## Substitution energy, distance to the site's neighbours and change in volume per atom of indium-doped crystals that contain selenium

The rows hold 8 indium-doped crystals that contain selenium. Their substitution energy, distance to the site's neighbours and change in volume per atom are calculated values, obtained with PBEsol in the unnamed plane-wave code.

| crystal | crystal structure | defect | substitution energy (eV) | mean distance to neighbours (Å) | change in volume (%) |
|---|---|---|---|---|---|
| Pb5Te3Se2 | R-3m | In-doped, cell of 30 atoms | 0.55 | 2.998 | -0.97 |
| Zn7TeSe2S4 | R3m | In-doped, cell of 42 atoms | 1.69 | 2.674 | 2.10 |
| GeSe2 | I-42d | In-doped, cell of 48 atoms | 0.34 | 2.585 | -0.99 |
| Cu2HgSnSe4 | I-42m | In-doped, cell of 40 atoms | -0.25 | 2.602 | -0.34 |
| Sn3PbSe4 | Pm-3m | In-doped, cell of 32 atoms | 0.17 | 3.002 | -0.36 |
| ZnCu2GeSe4 | I-42m | In-doped, cell of 32 atoms | 0.64 | 2.618 | 2.45 |
| Cd3Hg3Te4Se2 | P3m1 | In-doped, cell of 36 atoms | 0.61 | 2.786 | 0.82 |
| Cd6Se5S | R3 | In-doped, cell of 24 atoms | 0.86 | 2.652 | 1.52 |

Substitution energy and change in volume per atom go together, as a rule. A higher substitution energy mostly comes with a larger change in volume per atom. Exceptions exist. Take In-doped Pb5Te3Se2: its substitution energy, 0.55 eV, is higher than that of In-doped Cu2HgSnSe4, -0.25 eV. Yet its change in volume per atom, -0.97 %, is smaller than that of In-doped Cu2HgSnSe4, -0.34 %. At the top for change in volume per atom stands In-doped ZnCu2GeSe4, with 2.45 %. At the bottom stands In-doped GeSe2, with -0.99 %.

Neutral defects only. Each energy assumes atoms are exchanged with the pure elements.